### Point defects in crystals that contain molybdenum and their maximum shift of a host atom and outward shift of the neighbours

Below you'll find 9 point defects in crystals that contain molybdenum with their maximum shift of a host atom and outward shift of the neighbours. These are calculated values. The method was rev-vdW-DF2, run in VASP.

```
crystal     crystal structure                                               defect  max. shift of a host atom (Å)  mean outward shift of neighbours (Å)
VMoSe2S2                 P3m1    Mo-on-Se antisite (next to 3 V), cell of 24 atoms                          0.396                                  0.11
W3MoTe4Se4               P3m1     W-on-Te antisite (site 1 of 4), cell of 36 atoms                          0.191                                 −0.19
Mo2Se3S                  Imm2  Mo vacancy (next to 2 S and 4 Se), cell of 23 atoms                          0.159                                 −0.06
Mo2Te3S                  P3m1          Mo vacancy (next to 6 Te), cell of 23 atoms                          0.105                                 −0.09
Mo4Te6SeS                P3m1     S-on-Te antisite (site 4 of 6), cell of 36 atoms                          0.103                                 −0.10
WMoTe2S2                P-6m2                          S vacancy, cell of 23 atoms                          0.091                                  0.03
TaWMoS6                    Cm            S vacancy (site 3 of 6), cell of 26 atoms                          0.074                                 −0.01
WMoTe2Se2                P3m1          Se vacancy (next to 3 Mo), cell of 23 atoms                          0.049                                 −0.04
WMoS4                   P-6m2                         Mo vacancy, cell of 23 atoms                          0.034                                 −0.01
```

There is no clear link between maximum shift of a host atom and outward shift of the neighbours among these crystals. The maximum shift of a host atom of the Mo-on-Se antisite in VMoSe2S2 is the largest here, 0.396 Å. The maximum shift of a host atom of the Mo vacancy in WMoS4 is the smallest, 0.034 Å. For the 5 crystals that contain selenium, I get a mean maximum shift of a host atom of 0.180 Å. The remaining ones give 0.076 Å.